# Table of densities of states near the Fermi level for crystals of two elements

Calculations with PBE+D2 in Quantum ESPRESSO 7.5 gave the densities of states near the Fermi level of the 6 crystals of two elements shown below. All structures had been relaxed with PBE before these calculations. The mean atomic mass follows directly from each formula and is not a calculated quantity.

\begin{tabular}{lrr}
\hline
crystal & DOS within 0.2 eV of the Fermi level (states/eV per atom) & mean atomic mass (u) \\
\hline
MnCo7 (Cmm2) & 1.11 & 58 \\
V3Sn (Pm-3n) & 1.49 & 68 \\
Al6Cu (C2/m) & 0.38 & 32 \\
MoN (P6\_3/mmc) & 0.40 & 55 \\
Sc2In (P6\_3/mmc) & 1.37 & 68 \\
Ge3C (P6\_3mc) & 0.17 & 57 \\
\hline
\end{tabular}

V3Sn shows the highest density of states near the Fermi level of the set, 1.49 states/eV per atom, and Ge3C the lowest, 0.17 states/eV per atom. A higher mean atomic mass generally goes with a higher density of states near the Fermi level. Ge3C and Al6Cu depart from this. Ge3C has the higher mean atomic mass (57 u against 32 u), yet its density of states near the Fermi level is lower (0.17 states/eV per atom against 0.38 states/eV per atom). With almost equal mean atomic masses, 58 u for MnCo7 and 57 u for Ge3C, the two crystals still differ markedly in density of states near the Fermi level: 1.11 states/eV per atom against 0.17 states/eV per atom.